VASP 6.6.1 calculations at the r2SCAN level gave the maximum shift of a host atom and density of states near the Fermi level of the 11 oxygen interstitials listed here.

| crystal | crystal structure | defect | max. shift of a host atom (Å) | DOS within 0.4 eV of the Fermi level (states/eV per atom) |
|---|---|---|---|---|
| Al5Cu | P-3m1 | O interstitial, cell of 25 atoms | 0.17 | 0.320 |
| RuC2 | Pmmn | O interstitial, cell of 25 atoms | 0.20 | 0.466 |
| Al2Pd3 | I4/mmm | O interstitial, cell of 26 atoms | 0.24 | 0.310 |
| CsCu4S3 | P4/mmm | O interstitial, cell of 33 atoms | 0.24 | 0.482 |
| Pt | fcc | O interstitial, cell of 28 atoms | 0.25 | 1.315 |
| BaAl9Fe2 | P6/mmm | O interstitial, cell of 25 atoms | 0.26 | 0.426 |
| TaB2 | P6/mmm | O interstitial, cell of 25 atoms | 0.27 | 0.265 |
| Sn | diamond | O interstitial, cell of 33 atoms | 0.44 | 0.052 |
| RuTe2 | Pa-3 | O interstitial, cell of 25 atoms | 0.58 | 0.079 |
| Al2PN | R-3m | O interstitial, cell of 29 atoms | 0.74 | 0.100 |
| TaN | NiAs type | O interstitial, cell of 37 atoms | 0.85 | 0.277 |

The density of states near the Fermi level ranges from 0.052 states/eV per atom for the O interstitial in Sn to 1.315 states/eV per atom for the O interstitial in Pt. Where the maximum shift of a host atom is larger, the density of states near the Fermi level is mostly lower.

One exception: the O interstitial in Pt has a larger maximum shift of a host atom than the O interstitial in Al5Cu (0.25 Å against 0.17 Å), while its density of states near the Fermi level is higher (1.315 states/eV per atom against 0.320 states/eV per atom). Likewise, the O interstitial in TaN has a larger maximum shift of a host atom than the O interstitial in Sn (0.85 Å against 0.44 Å), while its density of states near the Fermi level is higher: 0.277 states/eV per atom against 0.052 states/eV per atom.